Below are 12 films with (001) faces with their work function and density of states near the Fermi level. All values were calculated with r2SCAN in VASP 6.6.1. For the geometries, I used structures that had been relaxed with PBE beforehand.

```
crystal       crystal structure                     film  work function (eV)  DOS within 0.2 eV of the Fermi level (states/eV per atom)
IrMo(001)                  Pmma                    9.7 Å                5.07                                                      0.902
Ta2Au5(001)                   –  12 Å, Ta at the surface                5.01                                                      1.156
W2MoSi6(001)               Immm                   14.5 Å                5.01                                                      0.409
PtSi(001)                  Pnma                    9.0 Å                4.92                                                      0.364
CuAsS(001)                 Pnma                    5.5 Å                4.84                                                      0.305
LaB12(001)                Fm-3m                   11.4 Å                4.83                                                      0.207
ScP(001)              rock salt                   15.9 Å                4.51                                                      0.085
Zr2NiPt(001)                  –   8 Å, Pt at the surface                4.24                                                      0.824
VB(001)                    Cmcm                    7.4 Å                3.98                                                      0.373
AlNi(001)                  Pmmn                   15.3 Å                3.92                                                      0.546
AlCu(001)                  Pmmn                    5.2 Å                3.82                                                      0.311
Ti2N(001)                rutile                    6.1 Å                3.07                                                      0.962
```

IrMo(001) has the largest work function in the table, at 5.07 eV, and Ti2N(001) the smallest, at 3.07 eV. The work function does not follow the density of states near the Fermi level in any clear way in this set. The density of states near the Fermi level hardly differs between CuAsS(001) (0.305 states/eV per atom) and AlCu(001) (0.311 states/eV per atom), whereas the work function does: 4.84 eV for CuAsS(001), 3.82 eV for AlCu(001).